### Band gaps across crystals of space group P1

For 7 crystals of space group P1, we calculated the band gaps with PBEsol, using Quantum ESPRESSO, and collect the results here. Unlike the other columns, the mean atomic mass follows directly from the formula.

```
crystal        mean atomic mass (u)  band gap (eV)
In5SbAs3P                      95.2          0.000
La3Y3TaNbSe14                  93.8          0.647
MgZn5Hg2Te4S4                  86.9          0.000
Mg5ZnHg2Te4S4                  76.7          0.458
La3Y3TaNbS14                   63.9          0.979
La3Y3TaNbO14                   53.7          3.179
ScGa2InN4                      44.4          1.656
```

Broadly, a larger band gap goes with a lower mean atomic mass in this set. Despite a band gap of 0.647 eV, larger than the 0.000 eV of MgZn5Hg2Te4S4, La3Y3TaNbSe14 has a mean atomic mass of 93.8 u, which is higher than the 86.9 u of MgZn5Hg2Te4S4.

Compared with measurement, band gaps from PBEsol are usually too small.